Gathered in the table are 9 films with (11-20) faces, together with their ionisation energy, electron affinity and band gap as calculated with VASP using LDA. Before these calculations, all structures were relaxed using PBE.

| crystal | crystal structure | film | ionisation energy (eV) | electron affinity (eV) | band gap (eV) |
|---|---|---|---|---|---|
| GaAs(11-20) | wurtzite | 12.2 Å | 5.219 | 4.376 | 0.84 |
| GePb3C2(11-20) | P3m1 | 4.0 Å | 4.904 | 4.422 | 0.48 |
| Cs2RbKI4(11-20) | – | 11 Å, K at the surface | 5.483 | 2.262 | 3.22 |
| LiTaO3(11-20) | R3c | 10.4 Å | 7.003 | 3.673 | 3.33 |
| MgSiO3(11-20) | R3c | 7.3 Å | 7.039 | 3.605 | 3.43 |
| In2CS(11-20) | R3m | 11.5 Å | 5.047 | 4.786 | 0.26 |
| AlIn2As3(11-20) | P3m1 | 6.4 Å | 5.312 | 4.831 | 0.48 |
| Ge2Sn(11-20) | P-3m1 | 8.6 Å, H-capped | 4.618 | 4.123 | 0.50 |
| HgCdTe2(11-20) | R3m | 9.4 Å | 5.345 | 4.533 | 0.81 |

Taken together, the entries show the electron affinity falling as the band gap grows in most cases, so that a larger band gap mostly goes with a smaller electron affinity. A counterexample is provided by GaAs(11-20), whose band gap is larger than that of Ge2Sn(11-20) (0.84 eV against 0.50 eV) while its electron affinity is larger (4.376 eV against 4.123 eV). Of the crystals in the table, AlIn2As3(11-20) has the largest electron affinity, at 4.831 eV, while Cs2RbKI4(11-20) has the smallest, at 2.262 eV.